## Worked example: elastic constant C11, longitudinal speed of sound and elastic constant C13 of crystals of space group P3m1

The elastic constant C11, longitudinal speed of sound and elastic constant C13 of 17 crystals of space group P3m1 appear in the table that follows. They come from calculations with PET-OMat-S, carried out in UPET.

| crystal | C11 (GPa) | longitudinal speed of sound (km/s) | C13 (GPa) |
|---|---|---|---|
| In2Au2Bi | 62.1 | 2.3 | 43 |
| NiCuSn3 | 91.6 | 3.2 | 52 |
| Zn2HgTe3 | 65.2 | 3.2 | 23 |
| CoCuAuSn | 118.2 | 3.5 | 76 |
| AlGaBiSb | 73.5 | 3.6 | 19 |
| MnCrBiP | 98.5 | 3.6 | 34 |
| Zn2TeSe | 79.3 | 3.8 | 24 |
| AlGaBiP | 84.4 | 3.8 | 24 |
| HgSnN2 | 138.5 | 4.1 | 62 |
| In2CS | 123.8 | 4.5 | 25 |
| Ga3As2N | 113.2 | 4.8 | 39 |
| Al2RhIr | 266.1 | 4.8 | 91 |
| CoSnN2 | 175.8 | 4.9 | 79 |
| Si5Ge5C2 | 126.4 | 6.0 | 48 |
| Al3BSbP3 | 109.3 | 6.2 | 50 |
| ZrNb3C2N2 | 472.9 | 7.6 | 165 |
| AlB3P2N2 | 317.5 | 10.0 | 60 |

No crystal in the table exceeds the elastic constant C11 of ZrNb3C2N2, which is 472.9 GPa, and none falls below that of In2Au2Bi, which is 62.1 GPa. As a general tendency, where the elastic constant C11 is higher, the longitudinal speed of sound is higher too. Compare HgSnN2 with Al3BSbP3. The elastic constant C11 of HgSnN2 is higher (138.5 GPa against 109.3 GPa), while its longitudinal speed of sound is lower (4.1 km/s against 6.2 km/s). Splitting the table, the mean elastic constant C11 is 243.6 GPa for the 5 crystals that contain nitrogen and 108.2 GPa for the remaining ones.